**Band gap, density and mean nearest-neighbour distance of crystals that contain oxygen**

Below are 7 crystals that contain oxygen. For each, band gap, density and mean nearest-neighbour distance were calculated with r2SCAN+D3(BJ)+SOC, using the unnamed code.

```
crystal    structure  band gap (eV)  density (g/cm³)  mean nearest-neighbour distance (Å)
Bi2SO2          Pnnm            0.9            8.993                               2.3579
Ba2LaTaO6       C2/m            4.1            7.148                               2.1735
Ca2LaTaO6       C2/m            3.9            5.822                               2.0959
SnO2        P4_2/mnm            1.9            6.950                               2.0527
CsOs2O6        Fd-3m            0.0            7.777                               2.0441
GeO2        P4_2/mnm            2.6            6.267                               1.8745
SiO2        P4_2/mnm            6.6            4.301                               1.7574
```

The density is highest for Bi2SO2 (8.993 g/cm³) and lowest for SiO2 (4.301 g/cm³). Sorted by band gap, the crystals show a mostly falling density. A crystal with a larger band gap usually has a lower density. Ba2LaTaO6 and GeO2 break the trend. The band gap is larger for Ba2LaTaO6 (4.1 eV) than for GeO2 (2.6 eV). The density is higher for Ba2LaTaO6 (7.148 g/cm³) than for GeO2 (6.267 g/cm³). Going down the group, the density rises steadily: SiO2 4.301 g/cm³, GeO2 6.267 g/cm³, SnO2 6.950 g/cm³.